A table of mean nearest-neighbour distance, ionisation energy, electron affinity and layer spacing for sheets that contain tellurium

The following table gives calculated values for the mean nearest-neighbour distance, ionisation energy, electron affinity and layer spacing of 13 sheets that contain tellurium. The calculations were carried out in Quantum ESPRESSO 7.5 with PBE+D3(BJ).

| crystal | form | mean nearest-neighbour distance (Å) | ionisation energy (eV) | electron affinity (eV) | layer spacing (Å) |
|---|---|---|---|---|---|
| Bi2Te3 | parallel, Te over Te | 3.0913 | 5.10 | 4.279 | 11.34 |
| BiSbTe3 | turned 180°, Te over a deeper Te | 3.0526 | 4.79 | 4.268 | 10.27 |
| Sb2TeSe2 | 2 layers | 2.8769 | 5.09 | 4.674 | 9.56 |
| Sb2Te2Se | 3 layers | 2.9849 | 4.63 | 4.372 | 9.79 |
| Bi2Te2Se | parallel, Te over Bi | 3.0491 | 5.11 | 4.482 | 10.25 |
| Bi4TeSe5 | 2 layers | 2.9165 | 5.52 | 5.003 | 9.63 |
| GaTe | 2 layers | 2.5637 | 4.88 | 4.094 | 8.35 |
| Sb2Te3 | parallel, Te over Te | 3.0236 | 4.69 | 4.138 | 11.13 |
| InCuTe2 | 5 layers | 2.7984 | 4.26 | 4.179 | 5.93 |
| BiSbTeSe2 | 3 layers | 2.9029 | 5.25 | 4.769 | 9.63 |
| InTe | turned 180°, Te over In | 2.8238 | 5.05 | 4.106 | 8.80 |
| Ga2TeSe | 4 layers | 2.5122 | 4.74 | 3.995 | 8.05 |
| Bi2TeSe2 | 2 layers | 2.9429 | 5.51 | 4.787 | 9.69 |

The electron affinity ranges from 3.995 eV for Ga2TeSe to 5.003 eV for Bi4TeSe5. There is a general tendency for the ionisation energy to be higher where the electron affinity is larger. The tendency does not hold for every pair. Compare Sb2Te2Se and InTe: Sb2Te2Se has the larger electron affinity (4.372 eV against 4.106 eV), while its ionisation energy is lower (4.63 eV against 5.05 eV).